Calculated values of phonon-limited resistivity at 300 K, elastic constant C13 and Poisson's ratio for 6 crystals that contain hafnium follow. Method: PBEsol. Program: unnamed code.

```json
[
  {"crystal": "ZrHf2C2N", "structure": "P-3m1", "resistivity from phonons at 300 K (μΩ cm)": 10.52, "C13 (GPa)": 131, "Poisson's ratio": 0.1967},
  {"crystal": "Hf2TaC3", "structure": "P-3m1", "resistivity from phonons at 300 K (μΩ cm)": 17.73, "C13 (GPa)": 153, "Poisson's ratio": 0.1963},
  {"crystal": "HfNb3N4", "structure": "P-6m2", "resistivity from phonons at 300 K (μΩ cm)": 24.30, "C13 (GPa)": 165, "Poisson's ratio": 0.2446},
  {"crystal": "HfTi2NbN4", "structure": "P-6m2", "resistivity from phonons at 300 K (μΩ cm)": 34.07, "C13 (GPa)": 152, "Poisson's ratio": 0.2690},
  {"crystal": "HfNb2WN4", "structure": "P-6m2", "resistivity from phonons at 300 K (μΩ cm)": 41.29, "C13 (GPa)": 192, "Poisson's ratio": 0.2688},
  {"crystal": "HfNbSi2", "structure": "P4/mmm", "resistivity from phonons at 300 K (μΩ cm)": 56.15, "C13 (GPa)": 41, "Poisson's ratio": 0.3338}
]
```

ZrHf2C2N sits at the bottom in phonon-limited resistivity at 300 K with 10.52 μΩ cm. HfNbSi2 sits at the top with 56.15 μΩ cm. A higher phonon-limited resistivity at 300 K mostly goes with a higher Poisson's ratio in this table. Compare Hf2TaC3 and ZrHf2C2N: phonon-limited resistivity at 300 K 17.73 μΩ cm against 10.52 μΩ cm, Poisson's ratio 0.1963 against 0.1967. Despite the higher phonon-limited resistivity at 300 K, Hf2TaC3 has the lower Poisson's ratio.